### Screening results: density of states near the Fermi level and maximum atomic spin moment for crystals with the Heusler structure

This table brings together the density of states near the Fermi level and maximum atomic spin moment of 6 crystals with the Heusler structure. The numbers come from calculations with TPSS in VASP. The geometries used here come from an earlier relaxation with PBE. The mean atomic mass listed for each crystal is fixed by its formula and is not an outcome of the calculations.

| crystal | DOS within 0.2 eV of the Fermi level (states/eV per atom) | mean atomic mass (u) | max. spin moment of an atom (μB) |
|---|---|---|---|
| MnNi2Sn | 0.6 | 73 | 3.7 |
| MnCo2Si | 0.3 | 50 | 3.0 |
| CrCo2Si | 0.5 | 49 | 2.1 |
| Co2RuSi | 0.8 | 62 | 1.5 |
| VCo2Si | 0.7 | 49 | 1.1 |
| VNi2Sn | 1.1 | 72 | 0.6 |

- MnNi2Sn stands out with the largest maximum atomic spin moment in the table (3.7 μB), and VNi2Sn has the smallest maximum atomic spin moment (0.6 μB).
- The maximum atomic spin moment and the density of states near the Fermi level pull in opposite directions. A larger maximum atomic spin moment usually means a lower density of states near the Fermi level.
- An exception to this trend shows up with MnNi2Sn and MnCo2Si. Although MnNi2Sn has the larger maximum atomic spin moment of the two (3.7 μB against 3.0 μB), its density of states near the Fermi level is higher, at 0.6 states/eV per atom against 0.3 states/eV per atom.